## A table of Debye temperature and volume per atom for crystals that contain caesium

We worked through 13 crystals that contain caesium in MACE, computing the Debye temperature and volume per atom of each with MACE-MPA-0, and the results went into the table below.

| crystal | structure | elastic Debye temperature (K) | volume per atom (Å³) |
|---|---|---|---|
| CsLiTa2O6 | Fm-3m | 535 | 13.37 |
| Cs2TaNbO6 | P4/mmm | 516 | 14.44 |
| CsAsH2O4 | P2_1 | 178 | 17.05 |
| Cs2Na2SiO4 | P-1 | 194 | 19.36 |
| Cs2Pd2PtSe4 | Fmmm | 117 | 30.56 |
| Cs2Y2Hg2Se3S3 | Cm | 162 | 31.65 |
| CsRbPtCl6 | F-43m | 134 | 32.57 |
| CsPbBr2Cl | P4/mmm | 136 | 41.64 |
| Cs2Cd2I5Br | I4/mmm | 128 | 42.97 |
| CsPbBr3 | cubic perovskite | 127 | 43.48 |
| CsTlIBr2 | P4/mmm | 102 | 44.17 |
| Cs2AuSbI6 | P4/mmm | 113 | 45.37 |
| Cs2IBr | P4/mmm | 104 | 46.36 |

- Looking down the volume per atom column, Cs2IBr came out on top with 46.36 Å³, while CsLiTa2O6 was at the other end with 13.37 Å³.
- When we lined up volume per atom against Debye temperature, the crystals with a larger volume per atom mostly had a lower Debye temperature, though not in every case.
- CsPbBr2Cl and Cs2Pd2PtSe4 were among the cases that broke the trend. With 41.64 Å³, CsPbBr2Cl had a volume per atom that was larger than the 30.56 Å³ of Cs2Pd2PtSe4, and still its Debye temperature of 136 K was higher than the 117 K of Cs2Pd2PtSe4.
- When we split the table, the 4 crystals that contain oxygen averaged a volume per atom of 16.05 Å³ and the rest one of 39.86 Å³.